**Longitudinal speed of sound, shear modulus, Debye temperature and density for a set of crystals that contain thorium**

Here we look at 6 crystals that contain thorium. Their longitudinal speed of sound, shear modulus, Debye temperature and density were calculated in the unnamed code with PBEsol, and the table below shows the results.

| crystal | longitudinal speed of sound (km/s) | shear modulus (GPa) | elastic Debye temperature (K) | density (g/cm³) |
|---|---|---|---|---|
| ThZrTiO6 (Cm) | 6.0 | 59.3 | 428 | 6.3 |
| ThZr2O6 (C2/m) | 5.8 | 56.3 | 403 | 6.5 |
| ThPt2Si2 (Fmmm) | 4.4 | 56.0 | 269 | 12.8 |
| ThLaPt4Si4 (Cmmm) | 4.3 | 47.5 | 258 | 11.8 |
| ThBi (CsCl type) | 3.2 | 31.3 | 171 | 12.5 |
| ThBi (NiAs type) | 3.1 | 25.8 | 160 | 10.8 |

The ranking by Debye temperature matches the ranking by shear modulus exactly, for every crystal in the table. ThZr2O6 and ThPt2Si2 have nearly equal shear moduli, 56.3 GPa and 56.0 GPa, yet quite different Debye temperatures, 403 K and 269 K.